The following table gives 11 sheets that contain tellurium together with their ionisation energy, band gap and electron affinity, as obtained from LDA calculations run in SIESTA 5.4.2. The structures themselves come from an earlier relaxation with PBE+D3(BJ), not from the method used for the properties.

```
crystal	form	ionisation energy (eV)	band gap (eV)	electron affinity (eV)
MnBi2Te4	2 layers	4.731	0.481	4.250
GaGeTe	single layer	5.090	0.836	4.253
GaTe	4 layers	4.758	0.379	4.380
As2Te3	3 layers	4.942	0.535	4.407
Bi3SbTe6	2 layers	5.191	0.509	4.683
CuTe2Cl	3 layers	5.310	0.609	4.701
CrGeTe3	2 layers	5.066	0.217	4.849
Bi3SbTe3Se3	single layer	5.483	0.525	4.958
ScSbTe3	single layer	5.495	0.390	5.105
Sc2Te3	2 layers	5.389	0.272	5.117
Sc2Te2Se	single layer	5.303	0.551	5.197
```

The ionisation energy is highest for ScSbTe3 (5.495 eV) and lowest for MnBi2Te4 (4.731 eV). A larger electron affinity and a higher ionisation energy tend to go together in these crystals, even if not every crystal fits the pattern. Sc2Te2Se and Bi3SbTe3Se3 are an example that does not fit. Although the electron affinity of Sc2Te2Se is larger (5.197 eV, versus 4.958 eV for Bi3SbTe3Se3), its ionisation energy is lower (5.303 eV, versus 5.483 eV). It helps to split the table in two. Of the crystals, 3 contain scandium, and their mean ionisation energy is 5.396 eV, whereas the other crystals have a mean of 5.071 eV.